For each of 11 sheets that contain selenium, the file records the band gap, electron affinity and ionisation energy as calculated with HSE06@PBE using GPAW. Before these calculations, all geometries had been optimised using r2SCAN+D3(BJ).

| crystal | form | band gap (eV) | electron affinity (eV) | ionisation energy (eV) |
|---|---|---|---|---|
| TeSeO6 | 2 layers | 4.2 | 6.2 | 10.463 |
| GeSn3Se8 | 2 layers | 1.0 | 5.3 | 6.295 |
| ZrHfSe2S2 | 2 layers | 1.5 | 4.7 | 6.286 |
| ZrHf3Se8 | 2 layers | 1.3 | 4.7 | 5.981 |
| HfSe2 | 3 layers | 1.3 | 4.7 | 5.973 |
| Hf3Se5S | single layer | 1.5 | 4.6 | 6.118 |
| Bi2TeSe2 | turned 180°, Se over Te | 1.3 | 4.6 | 5.912 |
| GaIn2Se3 | 2 layers | 1.9 | 4.1 | 5.966 |
| In2Se3 | single layer | 2.0 | 3.9 | 5.911 |
| GeAsSe | 2 layers | 2.6 | 3.6 | 6.149 |
| AlSe | 5 layers | 2.0 | 3.3 | 5.263 |

On the whole, ionisation energy and electron affinity rise together: where the ionisation energy is higher, the electron affinity tends to be larger as well. One counter-example is GeAsSe, whose ionisation energy of 6.149 eV is higher than the 5.912 eV of Bi2TeSe2. Even so, its electron affinity is smaller, at 3.6 eV compared with 4.6 eV. At 10.463 eV, the ionisation energy of TeSeO6 is the highest in the table, whereas that of AlSe, at 5.263 eV, is the lowest.